Computed density, formation energy and volume per atom for crystals that contain phosphorus

For 7 crystals that contain phosphorus, the table gives the density, formation energy and volume per atom as obtained from PBE+D3(BJ) calculations carried out with ABINIT. The mean atomic mass in the table is not a result of the calculations but follows directly from the chemical formula.

| crystal | structure | mean atomic mass (u) | density (g/cm³) | formation energy (eV/atom) | volume per atom (Å³) |
|---|---|---|---|---|---|
| In2PN | P-6m2 | 69 | 5.4 | 0.728 | 21.131 |
| Ga4PN3 | P-6m2 | 44 | 4.1 | 0.335 | 17.664 |
| P5I2 | R-3m | 58 | 4.6 | 0.140 | 21.063 |
| Al4PN3 | P-6m2 | 23 | 2.2 | −0.091 | 17.223 |
| In2AsP | P-4m2 | 84 | 5.1 | −0.173 | 27.087 |
| B4PN3 | P-6m2 | 15 | 2.3 | −0.262 | 10.722 |
| AlBPN | P-6m2 | 21 | 2.4 | −0.456 | 14.082 |

The highest density in the table belongs to In2PN (5.4 g/cm³), the lowest to Al4PN3 (2.2 g/cm³). The density and the volume per atom go roughly hand in hand: a higher density usually comes with a larger volume per atom. In2PN and In2AsP show that the rule can fail. The density is higher for In2PN (5.4 g/cm³) than for In2AsP (5.1 g/cm³), whereas the volume per atom is smaller for In2PN (21.131 Å³) than for In2AsP (27.087 Å³). We obtain the density by dividing the mean atomic mass by the volume per atom. Taking the mass in u and the volume in Å³, the quotient times 1.6605 is the density in g/cm³. Exchanging one element for its heavier neighbours in the same group gives no steady trend in the density, as B4PN3 2.3 g/cm³, Al4PN3 2.2 g/cm³, Ga4PN3 4.1 g/cm³ shows.